# Table of estimated Vickers hardness, volume per atom and transverse speed of sound for crystals that contain gallium

Listed below are 11 crystals that contain gallium with their estimated Vickers hardness, volume per atom and transverse speed of sound. All values were calculated with MACE-MPA-0+D3(BJ) in MACE 0.3.16.

```
crystal      structure  estimated Vickers hardness (GPa)  volume per atom (Å³)  transverse speed of sound (km/s)
AlGa2In2Sb5        R3m                                 3                 31.06                             1.990
Ga3InSb4         P-43m                                 3                 30.20                             2.008
GaIn3As2P2        Amm2                                 4                 25.80                             2.261
AlGa2InSbP3         Pm                                 4                 23.36                             2.568
Al2Ga3InAs6       C222                                 5                 23.76                             2.533
Al3Ga3SbAs5         Cm                                 5                 23.66                             2.657
Ga4Sb2AsP           Pm                                 5                 24.92                             2.551
AlGa5As6          C222                                 6                 22.84                             2.700
Ga4SbAsP2        P-42m                                 6                 22.76                             2.797
Ga3AsP2          I-4m2                                 6                 21.09                             3.014
Al2Ga6P7N           Pm                                 6                 18.95                             3.295
```

The largest volume per atom in the table is found for AlGa2In2Sb5 (31.06 Å³), and the smallest for Al2Ga6P7N (18.95 Å³). A tendency can be seen for the volume per atom to be smaller where the transverse speed of sound is higher.

An exception is seen with Al3Ga3SbAs5 and AlGa2InSbP3: Al3Ga3SbAs5 has the higher transverse speed of sound (2.657 km/s against 2.568 km/s), yet its volume per atom (23.66 Å³) is larger than that of AlGa2InSbP3 (23.36 Å³). A mean volume per atom of 26.84 Å³ is found for the 5 crystals that contain indium, compared with 22.37 Å³ for the rest.

It cannot be concluded from these calculations that all of the crystals can be made. Some of them have so far existed only on paper.